### Computed values of elastic constant C13, transverse speed of sound and Poisson's ratio across crystals that contain silver

Calculations with PET-OMAD-S in UPET were carried out for 18 crystals that contain silver. The table gives the resulting elastic constant C13, transverse speed of sound and Poisson's ratio.

```
crystal     structure  C13 (GPa)  transverse speed of sound (km/s)  Poisson's ratio
BaAgTeF        P4/nmm       37.4                               1.5             0.34
SrAg2Ge2       I4/mmm       54.9                               2.1             0.29
YTaGa3Ag3       P-4m2       85.3                               2.1             0.32
InAg4Au2Sn       P3m1       84.8                               1.1             0.43
CsAg4Se3       P4/mmm       29.6                               1.2             0.37
AlAgHg2Se4      I-42m       47.6                               1.5             0.37
AlGaAg2Se4        I-4       50.2                               1.6             0.39
AlCuAg           P3m1       66.3                               2.6             0.30
CuAg             R-3m       92.0                               2.0             0.36
KIn6Ag4         P-6m2       37.3                               1.6             0.33
Ag2Sb            R-3m       70.3                               1.5             0.38
AlAgTe2         I-42d       40.6                               1.7             0.35
SrGa2Ag3       P6/mmm       52.4                               1.9             0.32
InAgI2         I4/mcm       17.8                               1.1             0.35
CdAg2GeTe4      I-42m       38.0                               1.6             0.35
SrAg4SbAs         R3m       33.3                               1.3             0.40
Ga4Ag3         I4/mmm       67.2                               0.9             0.45
AgBiTe2          R-3m       43.0                               1.5             0.34
```

In general, the transverse speed of sound is lower where the Poisson's ratio is higher, with some exceptions. One departure from the trend concerns AlGaAg2Se4 and InAgI2. With a Poisson's ratio of 0.39, AlGaAg2Se4 lies above InAgI2 at 0.35, but its transverse speed of sound, 1.6 km/s, is higher than that of InAgI2, 1.1 km/s. The highest Poisson's ratio in the table belongs to Ga4Ag3 (0.45), the lowest to SrAg2Ge2 (0.29).

These results do not demonstrate that all of the crystals can be made, and some exist only as hypothetical structures.